### Change in volume per atom and distance to the site's neighbours of point defects in crystals that contain oxygen

This table gives 13 point defects in crystals that contain oxygen and their change in volume per atom and distance to the site's neighbours. All values come from SevenNet-0+D3(BJ) calculations run in SevenNet.

<table>
<tr><th>crystal</th><th>crystal structure</th><th>defect</th><th>change in volume (%)</th><th>mean distance to neighbours (Å)</th></tr>
<tr><td>K3SbO4</td><td>P2/c</td><td>Cs-doped, cell of 32 atoms</td><td>4.37</td><td>2.867</td></tr>
<tr><td>BaTiO3</td><td>Amm2</td><td>16.7% Cl</td><td>11.57</td><td>2.419</td></tr>
<tr><td>LuVO4</td><td>I4_1/a</td><td>12.5% Se</td><td>13.48</td><td>2.417</td></tr>
<tr><td>MgVO2</td><td>C2/m</td><td>Sr-doped, cell of 32 atoms</td><td>6.39</td><td>2.324</td></tr>
<tr><td>HfO2</td><td>P2_1/c</td><td>12.5% Zr</td><td>0.59</td><td>2.168</td></tr>
<tr><td>BaAl2O4</td><td>P6_322</td><td>8.33% Pb</td><td>2.60</td><td>2.146</td></tr>
<tr><td>Sc2TaNbO8</td><td>Immm</td><td>12.5% N</td><td>2.09</td><td>2.145</td></tr>
<tr><td>MgZnO2</td><td>P-4m2</td><td>Cu-doped, +2% biaxial strain in the (001) plane, cell of 32 atoms</td><td>-0.34</td><td>2.008</td></tr>
<tr><td>TiGeO4</td><td>Cmmm</td><td>12.5% N</td><td>1.73</td><td>1.974</td></tr>
<tr><td>SiO2</td><td>P4_2/mnm</td><td>F-doped, cell of 24 atoms</td><td>2.70</td><td>1.957</td></tr>
<tr><td>ZnO</td><td>zinc blende</td><td>3.7% N</td><td>0.14</td><td>1.942</td></tr>
<tr><td>MgZn2Cd2O5</td><td>R3m</td><td>Ga-doped, cell of 30 atoms</td><td>-1.30</td><td>1.884</td></tr>
<tr><td>Ga3PO7</td><td>R3m</td><td>N-doped, cell of 33 atoms</td><td>0.76</td><td>1.645</td></tr>
</table>

The distance to the site's neighbours ranges from 1.645 Å for N-doped Ga3PO7 to 2.867 Å for Cs-doped K3SbO4. The table shows a tendency. The larger the change in volume per atom, the larger the distance to the site's neighbours, in most cases. The tendency does not hold for F-doped SiO2 and HfO2 with 12.5% Zr. The change in volume per atom of F-doped SiO2 is larger: 2.70 % against 0.59 %. But its distance to the site's neighbours is smaller: 1.957 Å against 2.168 Å.